Mean nearest-neighbour distance and surface energy of films that contain palladium

The following table holds calculated mean nearest-neighbour distance and surface energy for 19 films that contain palladium. We run all calculations with PET-MAD-S 1.6 in UPET.

```
crystal            crystal structure    film  mean nearest-neighbour distance (Å)  surface energy (J/m²)
Mg2PdPt(010)                    C2/m   7.5 Å                                 2.61                   1.31
ZnPd3(0001)                 P6_3/mmc   6.8 Å                                 2.68                   1.42
Cu5Pd(100)                      C2/m  19.0 Å                                 2.53                   1.66
Pd2Si(10-10)                   P-62m   5.6 Å                                 2.39                   1.65
PdIrSi2(100)                  Pmn2_1   3.5 Å                                 2.35                   1.50
Pd2Pt4Ge3(010)                  Amm2   5.8 Å                                 2.48                   1.39
PdGe(001)                       Pnma   6.3 Å                                 2.48                   1.19
YAlPd(10-10)                   P-62m  18.6 Å                                 2.75                   1.50
Pd2Ge(10-10)                   P-62m   5.8 Å                                 2.48                   1.41
AuPdSn8(010)                    C222   5.8 Å                                 2.77                   0.34
GaNiPdAs(010)                 Pmn2_1   5.6 Å                                 2.40                   1.25
PdPtSi2(100)                  Pmn2_1   3.6 Å                                 2.41                   1.28
Pd4S(100)                    P-42_1c  10.2 Å                                 2.31                   1.43
La2CdPd4Pb(10-10)              P-3m1   8.1 Å                                 2.78                   1.30
CoPdSeO(11-20)                   R3m   4.8 Å                                 1.99                   0.84
LiCuPd2(110)                 Heusler   6.4 Å                                 2.52                   1.41
PdF2(100)                   P4_2/mnm  12.0 Å                                 2.05                   0.72
Au2Pd(001)                    I4/mmm  11.8 Å                                 2.81                   1.08
LaPd2Sb2(100)                 P4/nmm   4.7 Å                                 2.73                   0.68
```

Of all crystals in the table, Cu5Pd(100) has the highest surface energy (1.66 J/m²) and AuPdSn8(010) the lowest (0.34 J/m²). Across the table, mean nearest-neighbour distance and surface energy vary without a clear pattern between them. A nearly equal mean nearest-neighbour distance (2.77 Å for AuPdSn8(010), 2.78 Å for La2CdPd4Pb(10-10)) does not bring a similar surface energy here, since the values are 0.34 J/m² and 1.30 J/m².